The table lists the work function and density of states near the Fermi level of 7 films with (11-20) faces, all calculated with PBE in GPAW.

| crystal | crystal structure | film | work function (eV) | DOS within 0.2 eV of the Fermi level (states/eV per atom) |
|---|---|---|---|---|
| InNiCu(11-20) | P3m1 | 6.5 Å | 4.48 | 0.59 |
| Ge2PbC(11-20) | P-6m2 | 3.9 Å | 4.31 | 0.57 |
| ZnSiBi2(11-20) | R3m | 6.8 Å | 4.44 | 0.52 |
| Nb3VC2N2(11-20) | P-6m2 | 5.4 Å | 3.42 | 0.45 |
| ZrNbC2(11-20) | R-3m | 6.5 Å | 3.52 | 0.45 |
| V3Mo2B10(11-20) | – | 8 Å, Mo at the surface | 5.11 | 0.43 |
| TaNbC2(11-20) | P-6m2 | 3.7 Å | 3.91 | 0.31 |

Knowing the density of states near the Fermi level of a crystal in this table tells us little about its work function. Splitting the table, we find a mean density of states near the Fermi level of 0.40 states/eV per atom among the 3 crystals that contain niobium and 0.53 states/eV per atom among the remaining ones. The density of states near the Fermi level is highest for InNiCu(11-20) and lowest for TaNbC2(11-20): 0.59 states/eV per atom against 0.31 states/eV per atom.